Calculated volume per atom and density for crystals that contain silicon

For 9 crystals that contain silicon, the table gives the volume per atom and density calculated with PBE in VASP 6.6.1. Mean atomic masses in the table follow from the formulas and are not results of the calculations.

```json
[
  {"crystal": "SiO2", "structure": "P6_222", "volume per atom (Å³)": 14.0, "density (g/cm³)": 2.38, "mean atomic mass (u)": 20},
  {"crystal": "Si2Se", "structure": "P-6m2", "volume per atom (Å³)": 19.8, "density (g/cm³)": 3.79, "mean atomic mass (u)": 45},
  {"crystal": "BSi2N", "structure": "P-4m2", "volume per atom (Å³)": 11.1, "density (g/cm³)": 3.03, "mean atomic mass (u)": 20},
  {"crystal": "Al3Pd2Si", "structure": "Cmmm", "volume per atom (Å³)": 17.0, "density (g/cm³)": 5.24, "mean atomic mass (u)": 54},
  {"crystal": "Ti3MoSi8", "structure": "P4/mmm", "volume per atom (Å³)": 14.1, "density (g/cm³)": 4.55, "mean atomic mass (u)": 39},
  {"crystal": "Ga2SiS", "structure": "P2_1", "volume per atom (Å³)": 22.4, "density (g/cm³)": 3.70, "mean atomic mass (u)": 50},
  {"crystal": "MnSi", "structure": "rock salt", "volume per atom (Å³)": 14.2, "density (g/cm³)": 4.85, "mean atomic mass (u)": 42},
  {"crystal": "HfSi", "structure": "rock salt", "volume per atom (Å³)": 19.2, "density (g/cm³)": 8.93, "mean atomic mass (u)": 103},
  {"crystal": "TiSiTe3", "structure": "cubic perovskite", "volume per atom (Å³)": 30.1, "density (g/cm³)": 5.07, "mean atomic mass (u)": 92}
]
```

Density ranges from 2.38 g/cm³ for SiO2 to 8.93 g/cm³ for HfSi. Where the density is higher, the mean atomic mass tends to be higher too. One exception is Ti3MoSi8: its density is higher than that of Ga2SiS (4.55 g/cm³ against 3.70 g/cm³), yet its mean atomic mass is lower (39 u against 50 u). The lower density of Ga2SiS compared with Ti3MoSi8, despite its heavier atoms, follows from its larger volume per atom: 22.4 Å³ for Ga2SiS and 14.1 Å³ for Ti3MoSi8. Density being mean atomic mass over volume per atom, the extra room outweighs the extra mass.